### Crystals of the WC type: maximum zone-centre phonon frequency without LO shift, lattice parameter c and elastic constant C33

Calculations with MACE-MPA-0, performed in MACE, provide the maximum zone-centre phonon frequency without LO shift, lattice parameter c and elastic constant C33 of the 9 crystals of the WC type gathered in the following table.

| crystal | max. phonon at Γ, no LO shift (cm⁻¹) | c (Å) | C33 (GPa) |
|---|---|---|---|
| CrC | 410.9 | 2.6138 | 588.6 |
| TaN | 446.6 | 2.8348 | 740.9 |
| MoC | 505.9 | 2.8543 | 758.3 |
| WC | 614.0 | 2.8744 | 942.7 |
| CoRh | 258.6 | 4.1916 | 405.8 |
| FePd | 227.3 | 4.3539 | 310.7 |
| TiCu | 226.2 | 4.5965 | 188.0 |
| NbCu | 193.4 | 4.6397 | 155.9 |
| TmSc | 148.6 | 5.3423 | 78.5 |

Of all entries, WC shows the highest elastic constant C33 and TmSc the lowest. Arranged by elastic constant C33, the crystals also stand in order of maximum zone-centre phonon frequency without LO shift, with no exceptions. A consistent rise in elastic constant C33 appears down the group in the series CrC 588.6 GPa, MoC 758.3 GPa, WC 942.7 GPa.